We calculated minimum optical phonon frequency and static permittivity for 12 crystals of space group R3m with PBEsol, running the unnamed code. The values follow.

\begin{tabular}{lrr}
\hline
crystal & min. optical phonon at Γ (cm⁻¹) & static relative permittivity \\
\hline
Zn5Se2S3 & 40 & 9.5 \\
Sc2AlIn2N5 & 84 & 38.3 \\
B5SbAs3P & 82 & 10.4 \\
CuCSN & 129 & 5.7 \\
GeC & 101 & 11.1 \\
GaAlN2 & 176 & 9.4 \\
Sr2ClF3 & 67 & 6.7 \\
Si2GeN4 & 218 & 13.4 \\
Zn5Cd2S7 & 29 & 9.3 \\
Al2GaB2N5 & 112 & 10.9 \\
HfPbO3 & 72 & 49.2 \\
ZrSi2N4 & 135 & 30.0 \\
\hline
\end{tabular}

Minimum optical phonon frequency ranges from 29 cm⁻¹ for Zn5Cd2S7 to 218 cm⁻¹ for Si2GeN4. No clear link between static permittivity and minimum optical phonon frequency appears here.

Zn5Se2S3 and GaAlN2 have nearly the same static permittivity, 9.5 and 9.4, but clearly different minimum optical phonon frequencies, 40 cm⁻¹ and 176 cm⁻¹. Averaged over the 6 crystals that contain nitrogen, the minimum optical phonon frequency is 142 cm⁻¹, against 65 cm⁻¹ for the rest. These calculations do not show whether all of these crystals can be made, and some exist only on paper.